This table holds calculated values for 9 point defects in crystals that contain phosphorus. It gives their defect formation energy and maximum gap near the Fermi level. r2SCAN in VASP 6.6.1 was used.

```
crystal        crystal structure                                            defect  defect formation energy (eV)  max. gap near the Fermi level (eV)
In4AsP3                     P3m1        In vacancy (site 4 of 4), cell of 31 atoms                           4.5                               0.749
Al5As2P3                   I-4m2                      As vacancy, cell of 49 atoms                           4.3                               0.684
Al3As2P                    I-4m2                  P interstitial, cell of 31 atoms                           3.6                               0.762
AlGaAsP                      R3m                  P interstitial, cell of 29 atoms                           3.2                               0.398
BeSnAsP                       Cc                      As vacancy, cell of 31 atoms                           2.1                               0.564
Al5Ga2InAs2P6                 P1                 Cu interstitial, cell of 33 atoms                           2.1                               0.913
In6AsP5                     C222                  H interstitial, cell of 25 atoms                           1.8                               0.873
Al2Ga4As3P3                 P3m1  P-on-As antisite (site 3 of 3), cell of 36 atoms                          -0.2                               1.319
AlIn3P4                    P-43m               Al-on-In antisite, cell of 32 atoms                          -0.7                               1.719
```

The maximum gap near the Fermi level ranges from 0.398 eV for the P interstitial in AlGaAsP to 1.719 eV for the Al-on-In antisite in AlIn3P4. The maximum gap near the Fermi level and the defect formation energy tend to move in opposite directions. A larger maximum gap near the Fermi level mostly goes with a lower defect formation energy. The In vacancy in In4AsP3 is an exception. Its maximum gap near the Fermi level is larger than that of the P interstitial in AlGaAsP (0.749 eV against 0.398 eV). But its defect formation energy is higher: 4.5 eV against 3.2 eV.